For 19 crystals that contain scandium, effective electron mass and band gap were computed at the revPBE level with SIESTA, as listed below. The calculations used structures previously relaxed with PBEsol. Unlike the other columns, mean atomic mass follows directly from the formula.

```
crystal        structure  mean atomic mass (u)  electron mass (mₑ)  band gap (eV)
Sc2SiGeO7             Cm                 27.51                2.44           4.49
MgSc4ZnO8          F-43m                 28.39                0.62           3.76
Lu2ScAlO6           I4/m                 51.79                0.92           3.72
ScZnAlO4             R3m                 28.76                0.42           3.55
ScAl4Ga2InO12         P1                 29.96                0.35           3.28
ScAlO3            I4/mcm                 23.99                1.22           2.79
LaYSc2O6          P4/mmm                 41.37                0.62           2.63
ScGa4InN6             Cm                 43.56                0.18           1.79
Sc2AgAuO4          P-6m2                 57.34                0.66           1.69
Sc2AlN3               Cm                 26.49                0.59           1.38
YSc4In3N8             Pm                 45.33                0.40           1.21
YScInN3             P3m1                 48.45                0.46           1.19
Sc3AlIn2N6          C2/m                 39.63                0.53           1.18
Sc2GaIn2N5           R3m                 45.93                0.38           1.06
Sc2AlIn2N5           R3m                 41.66                0.42           1.04
Sc2In2BN5            R3m                 40.04                0.36           0.94
Sc3In2N5          I4/mmm                 43.45                0.31           0.51
YSc2AlN4           I-4m2                 32.73                0.23           0.41
YSc3InN5            Cmmm                 40.86                0.30           0.36
```

A larger band gap tends to go with a larger effective electron mass in this set. ScAl4Ga2InO12 and Sc3AlIn2N6 go against this: ScAl4Ga2InO12 has the larger band gap (3.28 eV against 1.18 eV), yet its effective electron mass is smaller, 0.35 mₑ against 0.53 mₑ. Another case is ScGa4InN6 against Sc2AlIn2N5. The band gap is 1.79 eV for ScGa4InN6 and 1.04 eV for Sc2AlIn2N5, so ScGa4InN6 has the larger band gap. Its effective electron mass, however, is smaller, at 0.18 mₑ compared with 0.42 mₑ for Sc2AlIn2N5. 8 entries contain oxygen. Their band gap averages 3.24 eV, compared with 1.01 eV for the others.